Point defects in crystals that contain ruthenium: maximum shift of a host atom and outward shift of the neighbours

The table below lists maximum shift of a host atom and outward shift of the neighbours for 8 point defects in crystals that contain ruthenium, all calculated at the PBEsol level with VASP 6.6.1.

| crystal | crystal structure | defect | max. shift of a host atom (Å) | mean outward shift of neighbours (Å) |
|---|---|---|---|---|
| RuBiO3 | R3c | Ru vacancy, cell of 29 atoms | 0.814 | 0.10 |
| NiRuGe4 | R-3m | Ge-on-Ni antisite, cell of 24 atoms | 0.159 | 0.16 |
| Al2CoRu | P4/mmm | Al-on-Co antisite, cell of 32 atoms | 0.128 | 0.11 |
| IrRuW2O8 | Cmm2 | Ru-on-W antisite (site 2 of 2), cell of 24 atoms | 0.093 | 0.05 |
| TiAlRu2 | Heusler | Ti vacancy, cell of 31 atoms | 0.064 | -0.06 |
| RuGe | CsCl type | Ru-on-Ge antisite, cell of 32 atoms | 0.058 | 0.01 |
| Al4Co3Ru | P4/mmm | Co-on-Al antisite (14-fold site), cell of 32 atoms | 0.044 | -0.01 |
| Al4CoNiRu2 | R-3m | Co vacancy, cell of 31 atoms | 0.038 | -0.03 |

Where the outward shift of the neighbours is larger, the maximum shift of a host atom is usually larger too. Against this trend, the Co-on-Al antisite in Al4Co3Ru has a larger outward shift of the neighbours than the Ti vacancy in TiAlRu2 (-0.01 Å and -0.06 Å), but its maximum shift of a host atom of 0.044 Å is smaller than the 0.064 Å of the Ti vacancy in TiAlRu2. At 0.16 Å, the outward shift of the neighbours of the Ge-on-Ni antisite in NiRuGe4 is the largest in the set, while the Ti vacancy in TiAlRu2 comes lowest with -0.06 Å. On average, the outward shift of the neighbours comes to 0.00 Å for the 4 crystals that contain aluminium, against 0.08 Å for the rest.